### Calculated mean nearest-neighbour distance and formation energy across crystals that contain hafnium

Listed below are 12 crystals that contain hafnium, each with its mean nearest-neighbour distance and formation energy as calculated with WC in SIESTA.

```
crystal     structure  mean nearest-neighbour distance (Å)  formation energy (eV/atom)
HfTi3S7O         Amm2                               2.2452                       -1.63
HfO2           P2_1/c                               2.0699                       -3.70
Hf2GeSnO8        Cmm2                               1.9934                       -2.65
Zr2HfN3        P2_1/m                               2.2488                       -2.17
ZrHf3Nb2N6      P-3m1                               2.2287                       -1.93
Hf2TiNbO8       I-42m                               1.9779                       -3.25
Sr2HfTiO6        Amm2                               2.0842                       -3.49
HfTiPb2O6         R3m                               2.0935                       -2.59
HfSnO4           Cmmm                               2.0797                       -2.61
HfTiSiGe         Pmma                               2.6850                       -0.50
HfWO5            I4mm                               1.8650                       -2.69
ZrHf2SiO8          Pm                               1.9521                       -3.41
```

At the top of the range in formation energy stands HfTiSiGe with -0.50 eV/atom, while HfO2, with -3.70 eV/atom, sits at the bottom. Where the formation energy is higher, the mean nearest-neighbour distance is usually larger too. One exception is HfWO5: its formation energy is higher than that of HfO2 (-2.69 eV/atom against -3.70 eV/atom), yet its mean nearest-neighbour distance, 1.8650 Å, is smaller than that of HfO2, 2.0699 Å. Another counterexample involves Hf2GeSnO8 and Sr2HfTiO6. The formation energy of Hf2GeSnO8 is higher, at -2.65 eV/atom against -3.49 eV/atom for Sr2HfTiO6, whereas its mean nearest-neighbour distance, 1.9934 Å, is smaller than that of Sr2HfTiO6, 2.0842 Å. For the 9 crystals that contain oxygen, the formation energy averages -2.89 eV/atom, whereas the other crystals average -1.53 eV/atom.